## Values of mean nearest-neighbour distance, band gap and effective electron mass for crystals that contain barium

Below are 13 crystals that contain barium with their mean nearest-neighbour distance, band gap and effective electron mass. The values come from calculations with PBE, run in GPAW 26.7.0.

| crystal | mean nearest-neighbour distance (Å) | band gap (eV) | electron mass (mₑ) |
|---|---|---|---|
| Ba2SrHfTi2O9 (Cmmm) | 2.1646 | 2.11 | 0.7 |
| BaSnO3 (R32) | 2.2162 | 1.17 | 0.3 |
| Ba2HgB2O6 (R-3m) | 1.7458 | 1.55 | 0.4 |
| BaCaHf2O6 (Pmm2) | 2.1858 | 3.54 | 0.7 |
| Ba2InAgO4 (P4/mmm) | 2.2610 | 1.17 | 0.3 |
| BaZr2PbO6 (P4/mmm) | 2.2689 | 3.26 | 0.9 |
| BaCa2F6 (Immm) | 2.4329 | 6.74 | 0.5 |
| BaSrZrHfO6 (F-43m) | 2.2680 | 3.42 | 0.5 |
| Ba3Nb2CdO9 (P-3m1) | 2.1871 | 3.02 | 1.1 |
| BaS2 (I4/mmm) | 2.5078 | 1.55 | 0.5 |
| Ba2SrZrTi2O9 (Cmmm) | 2.1651 | 2.07 | 0.7 |
| BaSrCl4 (P4/mmm) | 3.0939 | 5.11 | 0.5 |
| BaS2 (C2/c) | 2.4804 | 1.53 | 0.4 |

Of these crystals, BaSrCl4 has the largest mean nearest-neighbour distance, at 3.0939 Å. Ba2HgB2O6 has the smallest mean nearest-neighbour distance, at 1.7458 Å. No clear link between band gap and mean nearest-neighbour distance appears in these data. Ba2HgB2O6 and BaS2 (C2/c) nearly match in band gap, at 1.55 eV and 1.53 eV. They differ clearly in mean nearest-neighbour distance, at 1.7458 Å and 2.4804 Å. Whether every crystal here can be made is not shown by such calculations. Some exist only on paper.